Here I collect 11 magnesium vacancies and give their outward shift of the neighbours, maximum shift of a host atom and maximum atomic spin moment, each calculated with PBEsol using VASP 6.6.1.

```
crystal	crystal structure	defect	mean outward shift of neighbours (Å)	max. shift of a host atom (Å)	max. spin moment of an atom (μB)
MgSe	wurtzite	Mg vacancy, cell of 35 atoms	-0.06	0.116	0.248
MgSiO3	Pnma	Mg vacancy, cell of 39 atoms	0.07	0.128	0.249
MgGeO3	R-3	Mg vacancy, cell of 39 atoms	0.09	0.116	0.243
Na2MgSn	P6_3/mmc	Mg vacancy, +1.5% biaxial strain in the (0001) plane, cell of 31 atoms	0.11	0.235	0.010
Mg3ZnO4	Pmmm	Mg vacancy (site 1 of 2), cell of 31 atoms	0.11	0.128	0.138
Mg3CdF8	Cmmm	Mg vacancy (site 2 of 2), cell of 23 atoms	0.12	0.233	0.327
Mg2SiGeN4	I-4	Mg vacancy (site 2 of 2), cell of 39 atoms	0.14	0.137	0.266
MgS	P6_3mc	Mg vacancy (site 1 of 2), cell of 31 atoms	0.19	0.335	0.353
MgZn2O3	Cm	Mg vacancy (site 2 of 2), cell of 35 atoms	0.20	0.224	0.241
MgZnO2	C2	Mg vacancy (site 2 of 3), cell of 35 atoms	0.23	0.315	0.359
MgO	wurtzite	Mg vacancy, cell of 47 atoms	0.23	0.316	0.344
```

As a tendency, the outward shift of the neighbours and the maximum shift of a host atom rise together in this table. The tendency does not hold for the Mg vacancy in Mg2SiGeN4 and the Mg vacancy in Na2MgSn. The outward shift of the neighbours of the Mg vacancy in Mg2SiGeN4 is 0.14 Å and that of the Mg vacancy in Na2MgSn is 0.11 Å, but the maximum shift of a host atom of the Mg vacancy in Mg2SiGeN4, 0.137 Å, is smaller than the 0.235 Å of the Mg vacancy in Na2MgSn.